Table of density and volume per atom for crystals that contain tellurium

This table holds calculated values of the density and volume per atom for 8 crystals that contain tellurium. The calculations were done in MACE at the MACE-MPA-0 level. Unlike the other columns, the mean atomic mass needs no calculation of the crystal. The formula fixes it.

```
crystal,structure,density (g/cm³),volume per atom (Å³),mean atomic mass (u)
Zn4TeS3,P-43m,4.46,22.578,60.66
Sc6FeTe2,P-62m,4.86,22.059,64.53
SnTeS,F-43m,5.24,29.387,92.79
Cd2TeO,P3m1,6.04,25.321,92.10
HfPtTe2Se2,P2/m,7.86,27.701,131.12
LaTaTe,P4/nmm,8.37,29.595,149.15
HgTe,P6_422,8.45,32.233,164.09
FeCoTe2,Imm2,8.49,18.100,92.49
```

Crystals with a larger volume per atom mostly have a higher mean atomic mass as well, although this is a tendency rather than a strict rule. An exception appears with Zn4TeS3 and FeCoTe2. The mean atomic mass of Zn4TeS3 is lower (60.66 u, against 92.49 u for FeCoTe2), even though Zn4TeS3 has the larger volume per atom (22.578 Å³, against 18.100 Å³).